### Computed mean nearest-neighbour distance, minimum direct gap, surface energy and electron affinity for a set of films that contain oxygen

All entries in the table below, the mean nearest-neighbour distance, minimum direct gap, surface energy and electron affinity of 8 films that contain oxygen, are results of calculations with optB88-vdW performed in SIESTA.

```
crystal       crystal structure    film  mean nearest-neighbour distance (Å)  minimum direct gap (eV)  surface energy (J/m²)  electron affinity (eV)
CuAgO(100)               P4_322   4.4 Å                                 1.94                    0.253                    0.9                    5.15
Rh2O3(0001)                R-3c   9.2 Å                                 2.00                    0.444                    1.6                    4.75
CdSnO3(100)                C2/m  17.4 Å                                 2.11                    0.585                    0.8                    6.32
Cd2SnO4(010)               Pbam  10.1 Å                                 2.15                    0.616                    1.2                    5.54
ZnO(10-10)             wurtzite  11.4 Å                                 1.94                    1.138                    1.3                    4.71
HfO2(010)              P2_12_12  10.3 Å                                 2.02                    2.673                    3.1                    1.63
ZrO2(001)              I4_1/amd  13.3 Å                                 2.09                    3.110                    1.4                    2.94
SiO2(100)              P4_2/mnm   4.2 Å                                 1.72                    4.420                    1.6                    4.68
```

- The minimum direct gap is largest for SiO2(100) (4.420 eV) and smallest for CuAgO(100) (0.253 eV).
- Crystals with a larger electron affinity mostly show a smaller minimum direct gap, even if a few do not follow this pattern.
- One exception is CdSnO3(100): its electron affinity of 6.32 eV is larger than that of CuAgO(100) (5.15 eV), but its minimum direct gap, 0.585 eV, is larger than the 0.253 eV of CuAgO(100).
- With an electron affinity of 4.71 eV for ZnO(10-10) and 4.68 eV for SiO2(100), the two crystals are close in this respect, but their minimum direct gap values of 1.138 eV and 4.420 eV are clearly apart.